Table of bulk modulus, Young's modulus and density for crystals of four elements

The following table covers 6 crystals of four elements. Their bulk modulus, Young's modulus and density are not measured values but results of PET-MAD-S 1.6 calculations that I carried out with UPET.

| crystal | bulk modulus (GPa) | Young's modulus (GPa) | density (g/cm³) |
|---|---|---|---|
| Al6InAs6P (Imm2) | 67.52 | 97 | 3.86 |
| Mg3In3SiGe (Pm) | 35.33 | 33 | 4.73 |
| Si2Ge4SnPb (Pm) | 57.47 | 78 | 5.43 |
| GaIn6As5N2 (R3m) | 69.00 | 77 | 5.84 |
| TiW2MoSi5 (Cm) | 198.98 | 312 | 8.68 |
| Hf2Ta2NbC5 (Imm2) | 245.19 | 391 | 12.46 |

At 12.46 g/cm³, the density of Hf2Ta2NbC5 is the highest in the set. The lowest density belongs to Al6InAs6P, with 3.86 g/cm³. Where one crystal has a higher bulk modulus than another, its density is in most cases higher too. The tendency does not hold for Al6InAs6P and Mg3In3SiGe. The bulk modulus is 67.52 GPa for Al6InAs6P and 35.33 GPa for Mg3In3SiGe, so it is higher for Al6InAs6P, whereas the density of Al6InAs6P (3.86 g/cm³) is lower than that of Mg3In3SiGe (4.73 g/cm³). The mean density is 4.81 g/cm³ for the 3 crystals that contain indium and 8.86 g/cm³ for the others.